# Fermi velocity and net spin moment per atom of crystals that contain cobalt

This screening covered 14 crystals that contain cobalt. Their Fermi velocity and net spin moment per atom were computed with r2SCAN in GPAW and are collected in the table. The atomic positions and cell shapes had already been relaxed with PBE, not with the method used for these calculations.

| crystal | structure | mean Fermi velocity (×10⁵ m/s) | net moment per atom (μB) |
|---|---|---|---|
| MnGaCo2 | Heusler | 2.42 | 1.15 |
| Co3Pd | P-6m2 | 3.54 | 1.45 |
| TiTaCoRu | P4mm | 3.53 | 0.44 |
| MnCo2Ge | Heusler | 5.29 | 1.26 |
| TiCoRuW | P4mm | 3.90 | 0.34 |
| Al2CoCu | P4/mmm | 7.57 | 0.16 |
| FeCo2Ge | Heusler | 9.86 | 1.50 |
| TiNbCoRu | P4mm | 3.58 | 0.45 |
| CoPd | WC type | 3.60 | 1.16 |
| AlFeCo2 | Heusler | 5.86 | 1.26 |
| BeCo | CsCl type | 3.63 | 0.24 |
| MnCoNiPd | Pmm2 | 4.45 | 1.70 |
| CoBC | P-6m2 | 2.90 | 0.63 |
| CoNiPBr | P3m1 | 3.15 | 0.54 |

The net spin moment per atom and the Fermi velocity appear to vary independently here. Of all the crystals in the table, MnCoNiPd has the largest net spin moment per atom (1.70 μB) and Al2CoCu has the smallest net spin moment per atom (0.16 μB).

These results say nothing about whether each crystal can be made, and some of them exist only on paper.